Volume per atom, transverse speed of sound and elastic constant C12 for a set of crystals that contain cadmium

For 10 crystals that contain cadmium we tabulate the volume per atom, transverse speed of sound and elastic constant C12. These are computed results, obtained with Stillinger-Weber using LAMMPS. Unlike the other columns, the mean atomic mass is fixed by the formula and was not computed.

| crystal | structure | volume per atom (Å³) | transverse speed of sound (km/s) | mean atomic mass (u) | C12 (GPa) |
|---|---|---|---|---|---|
| HgCdTe2 | P-4m2 | 33.8 | 1.56 | 142.1 | 26.3 |
| Cd5Te2SeS2 | R3m | 28.8 | 2.20 | 96.0 | 30.7 |
| Cd4Hg2Se3S3 | P3m1 | 26.3 | 2.21 | 98.7 | 38.2 |
| Zn2CdTeSe2 | P3m1 | 26.2 | 2.24 | 88.1 | 47.1 |
| ZnCdSe2 | I-42d | 25.1 | 2.33 | 83.9 | 40.0 |
| Zn2CdS3 | I-4m2 | 21.3 | 2.60 | 56.6 | 44.4 |
| Cd2SeS | P3m1 | 26.2 | 2.60 | 84.0 | 34.5 |
| Zn2Cd4Se3S3 | P3m1 | 24.5 | 2.62 | 76.1 | 42.1 |
| Cd6SeS5 | P3m1 | 25.3 | 2.81 | 76.1 | 34.5 |
| ZnCd5SeS5 | P31m | 24.4 | 2.84 | 72.2 | 39.2 |

As a general trend, a crystal with a higher mean atomic mass tends to have a lower transverse speed of sound. Compare Cd6SeS5 with Zn2CdS3. The mean atomic mass is 76.1 u for Cd6SeS5 and 56.6 u for Zn2CdS3, so Cd6SeS5 has the higher mean atomic mass, but its transverse speed of sound is higher: 2.81 km/s against 2.60 km/s.